Volume per atom and density for crystals that contain sulfur

The following values are calculated, not measured: volume per atom and density for 9 crystals that contain sulfur, obtained with PBE in VASP.

```
crystal,structure,volume per atom (Å³),density (g/cm³)
ZrWS4,P4/mmm,18.94,5.89
NaPS,P4_2/mmc,20.14,2.36
Ti2SeS,P4/mmm,17.66,4.86
Be3S5,P4/mmm,15.04,2.58
GaS2,CdI2 type,22.69,3.27
LiS3,P4mm,24.19,1.77
Ga2S,C2/m,20.22,4.70
Mg4S,P2_1/m,22.45,1.91
RuS2,Pa-3,15.00,6.10
```

The largest volume per atom in the table belongs to LiS3 (24.19 Å³), and the smallest to RuS2 (15.00 Å³). Crystals with a higher density tend to have a smaller volume per atom, although the trend is not strict.

Compare ZrWS4 with Be3S5. The density is 5.89 g/cm³ for ZrWS4 and 2.58 g/cm³ for Be3S5, so it is higher for ZrWS4, yet the volume per atom of ZrWS4, 18.94 Å³, is larger than the 15.04 Å³ of Be3S5. The density of ZrWS4 is higher than that of Be3S5 despite its larger volume per atom, because its atoms are heavier on average: 67 u against 23 u. Density is the mean atomic mass divided by the volume per atom, and here the difference in mass outweighs the difference in volume.